Table of minimum direct gaps for crystals that contain oxygen

For 20 crystals that contain oxygen we calculated the minimum direct gaps with LDA, using FLEUR, and the results are collected in the following table. The geometries were not relaxed in this step, but earlier with PBE. We list the mean atomic mass for reference. It is worked out from the formula, not from the calculations.

| crystal | structure | mean atomic mass (u) | minimum direct gap (eV) |
|---|---|---|---|
| LuYO3 | P3m1 | 62.4 | 4.032 |
| SrCaHf2O6 | P4/mmm | 58.1 | 3.793 |
| LuAlGa2O6 | R3 | 43.7 | 3.270 |
| Ba2LuNbO6 | Fm-3m | 63.9 | 2.933 |
| BaHfAl2O6 | P4/mmm | 46.6 | 2.441 |
| TiGeO3 | Amm2 | 33.7 | 2.350 |
| TiO2 | I4_1/amd | 26.6 | 2.335 |
| PbSb2O6 | P-31m | 60.7 | 2.330 |
| KLaMgTeO6 | F-43m | 42.6 | 2.116 |
| CaTa2O6 | Fm-3m | 55.3 | 1.992 |
| Ca2TiPbO6 | Fm-3m | 43.1 | 1.952 |
| TaInSn2O6 | P4/mmm | 62.9 | 1.751 |
| SnSiO4 | I4_1/a | 35.1 | 1.690 |
| Sr2TiPbO6 | Fm-3m | 52.6 | 1.665 |
| TiSi3O8 | C2/m | 21.7 | 1.617 |
| GaInO3 | R32 | 46.5 | 1.492 |
| NaBiO2 | R-3m | 66.0 | 1.490 |
| HfSn3O8 | Cmmm | 55.2 | 1.489 |
| HfPbSO2 | P4/mmm | 89.9 | 1.411 |
| Mg3HgO4 | Cmmm | 42.2 | 0.988 |

Sorting by mean atomic mass leaves the minimum direct gap without a clear pattern. LuYO3 (62.4 u) and TaInSn2O6 (62.9 u) match closely in mean atomic mass. In minimum direct gap they are clearly apart, with 4.032 eV and 1.751 eV.